Mean nearest-neighbour distance, density, density of states near the Fermi level and formation energy across crystals that contain silicon

Here we have 8 crystals that contain silicon, and for each one the table lists the mean nearest-neighbour distance, density, density of states near the Fermi level and formation energy, which we calculated with BEEF-vdW in VASP.

| crystal | structure | mean nearest-neighbour distance (Å) | density (g/cm³) | DOS within 0.2 eV of the Fermi level (states/eV per atom) | formation energy (eV/atom) |
|---|---|---|---|---|---|
| ZrNiSi2 | Pmn2_1 | 2.466 | 5.9 | 0.3 | -0.6206 |
| HfNiSi2 | Pmn2_1 | 2.462 | 8.6 | 0.3 | -0.5438 |
| PdPtSi2 | Pmc2_1 | 2.459 | 9.7 | 0.3 | -0.5163 |
| TiNiSi2 | Pmn2_1 | 2.423 | 5.2 | 0.4 | -0.5227 |
| NiSi | rock salt | 2.376 | 5.4 | 0.6 | 0.0566 |
| CoPtSi2 | Pmc2_1 | 2.312 | 9.5 | 0.3 | -0.5677 |
| NiSi | P6_3/mmc | 2.263 | 4.6 | 0.5 | 0.0259 |
| WSiC2 | P6_3mc | 1.938 | 8.3 | 0.4 | 0.2844 |

There's a tendency here in the other direction. Where the density of states near the Fermi level is higher, the density is usually lower. If you compare NiSi (rock salt) with TiNiSi2, it goes against the trend. NiSi (rock salt) has the higher density of states near the Fermi level (0.6 states/eV per atom against 0.4 states/eV per atom), and still its density (5.4 g/cm³) is higher than that of TiNiSi2 (5.2 g/cm³). For density, the two ends are PdPtSi2 at 9.7 g/cm³ and NiSi (P6_3/mmc) at 4.6 g/cm³.